This table collects the effective electron mass and formation energy of 11 crystals that contain phosphorus. The values come from LDA calculations carried out in CP2K.

| crystal | electron mass (mₑ) | formation energy (eV/atom) |
|---|---|---|
| CuBiPCl (P3m1) | 0.389 | −0.2555 |
| Ga2BP3 (P3m1) | 0.371 | −0.2184 |
| Al7SbAs5P (R3m) | 0.354 | −0.4504 |
| Al7As5P2 (R3m) | 0.345 | −0.5329 |
| Al2AsP (R3m) | 0.323 | −0.5606 |
| KSnP (P6_3mc) | 0.315 | −0.3875 |
| BP (P-6m2) | 0.297 | 0.0098 |
| AlB3P4 (P-6m2) | 0.292 | 0.4309 |
| AlGaInP3 (Cm) | 0.216 | −0.4009 |
| Ga8As5P3 (Amm2) | 0.054 | −0.3610 |
| Ga3As2P (I-4m2) | 0.051 | −0.3533 |

No crystal in the table exceeds the effective electron mass of CuBiPCl, which is 0.389 mₑ. None falls below that of Ga3As2P, which is 0.051 mₑ. Within this set, the effective electron mass does not follow the formation energy in any recognizable way. Averaged over the 4 crystals that contain gallium, the effective electron mass is 0.173 mₑ. The remaining crystals average 0.331 mₑ.